**Comparison of elastic constant C33, volume per atom and density across crystals that contain copper**

Calculations with PET-OMAD-S in UPET 0.3.1 were carried out for 10 crystals that contain copper, and the resulting elastic constant C33, volume per atom and density are tabulated below.

```
crystal      structure  C33 (GPa)  volume per atom (Å³)  density (g/cm³)
GaCuAg            I4mm        133                 14.36              9.3
Al4Cu           I4/mmm        121                 14.90              3.8
Al3CuPt           P3m1        271                 15.31              7.4
Li2Cu2TeSe        P4mm         65                 17.02              5.7
CdCu4S5            R3m        132                 18.17              4.8
Cu4TeSeS2          R3m        112                 19.12              5.7
BaCu2Se2        I4/mmm         91                 20.67              6.8
LiIn2CuS4          I-4         72                 21.47              4.1
ZnCuAgSiSe4        I-4         88                 22.11              5.5
CdCu2GeTe4         I-4         66                 28.19              6.1
```

Crystals with a higher elastic constant C33 are generally found to have a smaller volume per atom, although the trend is not followed in every case. An exception to this is found in BaCu2Se2 and Li2Cu2TeSe. The elastic constant C33 of BaCu2Se2 is higher (91 GPa against 65 GPa), yet its volume per atom is larger, at 20.67 Å³ compared with 17.02 Å³. The elastic constant C33 ranges from 65 GPa for Li2Cu2TeSe to 271 GPa for Al3CuPt. If Li2Cu2TeSe is compared with CdCu2GeTe4, the values of elastic constant C33, 65 GPa and 66 GPa, are seen to be close, while those of volume per atom, 17.02 Å³ and 28.19 Å³, are not.